Using the unnamed code at the PBEsol level, I obtained the substitution energy, distance to the site's neighbours and change in volume per atom of 10 cadmium-doped crystals, as listed below.

```
crystal        crystal structure                                                               defect  substitution energy (eV)  mean distance to neighbours (Å)  change in volume (%)
TiAl2O5                     Cmcm                                           Cd-doped, cell of 48 atoms                     7.562                             2.17                 3.168
MgCu2GeTe4                 I-42m                                           Cd-doped, cell of 32 atoms                    -0.062                             2.79                 2.790
Ti2Al2NiCu2Ir              P-4m2                                           Cd-doped, cell of 32 atoms                     1.259                             2.66                 2.037
Zn3N2                       Ia-3                                           Cd-doped, cell of 40 atoms                     1.063                             2.27                 1.584
ZnIn2SnAs4                 I-42m                                           Cd-doped, cell of 32 atoms                     0.256                             2.61                 1.420
ZnCu2GeTe4                   I-4                                           Cd-doped, cell of 32 atoms                     0.194                             2.76                 1.347
Al12CuRu                    Amm2                                           Cd-doped, cell of 56 atoms                     0.453                             2.92                 0.788
ScAl                        R-3m  Cd-doped, +4.5% biaxial strain in the (111) plane, cell of 32 atoms                     0.117                             3.01                 0.244
Al2TeC                       R3m                                           Cd-doped, cell of 64 atoms                     1.191                             2.16                 0.229
In                        I4/mmm                                           Cd-doped, cell of 27 atoms                     0.138                             3.28                -0.466
```

- The distance to the site's neighbours is largest for Cd-doped In, with 3.28 Å, and smallest for Cd-doped Al2TeC, with 2.16 Å.
- Crystals with a larger distance to the site's neighbours mostly have a lower substitution energy.
- Not every pair follows this. For Cd-doped Ti2Al2NiCu2Ir the distance to the site's neighbours is 2.66 Å and for Cd-doped Zn3N2 it is 2.27 Å, so Cd-doped Ti2Al2NiCu2Ir has the larger distance to the site's neighbours, yet the substitution energy of Cd-doped Ti2Al2NiCu2Ir, 1.259 eV, is higher than that of Cd-doped Zn3N2, 1.063 eV.
- For Cd-doped TiAl2O5 the distance to the site's neighbours is 2.17 Å, for Cd-doped Al2TeC it is 2.16 Å, nearly the same value. The substitution energy, in contrast, is 7.562 eV for Cd-doped TiAl2O5 and 1.191 eV for Cd-doped Al2TeC.